The following table gives calculated effective hole mass and minimum direct gap for 16 crystals that contain phosphorus. The calculations used LDA and were carried out with GPAW 26.7.0. All calculations start from structures previously relaxed with PBEsol. Mean atomic masses are derived from the formulas and do not depend on the calculations.

| crystal | structure | hole mass (mₑ) | minimum direct gap (eV) | mean atomic mass (u) |
|---|---|---|---|---|
| PbPTe3 | P2_1/c | 0.4 | 0.597 | 124.2 |
| P2Se5 | Fdd2 | 0.9 | 0.430 | 65.3 |
| Sn2Pb4P2O13 | Imm2 | 0.9 | 1.383 | 63.6 |
| K4HgP2 | R-3m | 2.1 | 0.959 | 59.8 |
| GaBSbP | P3m1 | 0.2 | 0.929 | 58.3 |
| AlGa2In3P6 | C2 | 0.2 | 1.097 | 58.1 |
| Ga4InP5 | I-4 | 0.2 | 1.436 | 54.9 |
| Al2GaAsP2 | Cm | 0.2 | 1.477 | 43.4 |
| Al8As5P3 | Pm | 0.3 | 1.260 | 42.7 |
| Al2AsP | F-43m | 0.3 | 1.310 | 40.0 |
| GaAlP2 | P-4m2 | 0.3 | 1.507 | 39.7 |
| CsCdP3O6 | R3 | 1.1 | 3.200 | 39.5 |
| GaB2P3 | Imm2 | 0.3 | 0.768 | 30.7 |
| Li5PS4Cl2 | Amm2 | 1.3 | 2.632 | 22.1 |
| BP | wurtzite | 0.4 | 2.808 | 20.9 |
| LiBeP | P4/nmm | 0.4 | 1.689 | 15.6 |

Crystals with a larger minimum direct gap tend to have a lower mean atomic mass, although the relation is not strict. One case that departs from this is Sn2Pb4P2O13, whose minimum direct gap of 1.383 eV exceeds the 0.768 eV of GaB2P3, while its mean atomic mass of 63.6 u is higher than the 30.7 u of GaB2P3. CsCdP3O6 shows the largest minimum direct gap in the set, 3.200 eV, while P2Se5 shows the smallest, 0.430 eV.